Crystals that contain neodymium and their formation energy and net spin moment per atom outside the frozen 4f shells

Each row is one of 11 crystals that contain neodymium. The columns give the formation energy and net spin moment per atom outside the frozen 4f shells. These are calculated values (PBE+U, VASP).

| crystal | structure | formation energy (eV/atom) | net moment per atom, without frozen 4f (μB) |
|---|---|---|---|
| SrNdCoO4 | Cmcm | -2.718 | 0.00 |
| NdEuCo17 | R3m | -0.001 | 0.99 |
| Sr3NdV2O9 | P6_3/mmc | -3.008 | 0.07 |
| BaNd2Mn2O7 | I4/mmm | -2.973 | 0.67 |
| Nd3FeO6 | Cmc2_1 | -3.295 | 0.50 |
| NdGdPb9 | Pmmn | -0.105 | 0.00 |
| Sr3NdV4O12 | Cm | -2.988 | 0.05 |
| LaNdCo2O6 | Pmc2_1 | -2.599 | 0.00 |
| Nd4Eu3Hg3 | P6_3mc | -0.289 | 2.21 |
| CaNdFeO4 | Cmc2_1 | -2.919 | 0.00 |
| NdEu2Mn6Si6 | I4/mmm | -0.433 | 0.17 |

In this table, net spin moment per atom outside the frozen 4f shells and formation energy show no clear relation. The mean formation energy is -2.929 eV/atom for the 7 crystals that contain oxygen. It is -0.207 eV/atom for the remaining crystals.